For 10 crystals that contain lithium I have put together the longitudinal speed of sound, elastic constant C12 and elastic constant C11 below. None of these numbers are measured. They come from PET-OMat-S calculations run in UPET.

| crystal | structure | longitudinal speed of sound (km/s) | C12 (GPa) | C11 (GPa) |
|---|---|---|---|---|
| Li2TaNbO6 | R-3 | 6.779 | 47.42 | 252.25 |
| LiInTe2 | I-42d | 2.740 | 17.72 | 28.24 |
| LiAlCo4Se8 | F-43m | 4.351 | 59.62 | 95.07 |
| LiAsSe2 | R-3m | 4.080 | 26.95 | 93.23 |
| CaLi3MnP3 | R-3 | 5.807 | 31.55 | 76.06 |
| LiAlS2 | R-3m | 6.978 | 38.21 | 157.99 |
| Li4InH4 | I4/m | 5.180 | 26.48 | 54.75 |
| Li2CuPb | F-43m | 3.312 | 37.77 | 58.94 |
| LiScS2 | R-3m | 6.125 | 32.99 | 126.75 |
| Li2S | antifluorite | 7.143 | 18.68 | 84.32 |

There is a tendency for a higher elastic constant C12 to go with a higher elastic constant C11. It is a tendency, not a strict rule. The tendency does not hold for Li2CuPb and LiAsSe2. Although Li2CuPb has a higher elastic constant C12 (37.77 GPa against 26.95 GPa), its elastic constant C11 (58.94 GPa) is lower than that of LiAsSe2 (93.23 GPa). LiAlCo4Se8 and LiAlS2 go against the trend as well. The elastic constant C12 of LiAlCo4Se8 is higher (59.62 GPa compared with 38.21 GPa), but its elastic constant C11 (95.07 GPa) is lower than that of LiAlS2 (157.99 GPa). The elastic constant C12 is highest for LiAlCo4Se8 (59.62 GPa) and lowest for LiInTe2 (17.72 GPa).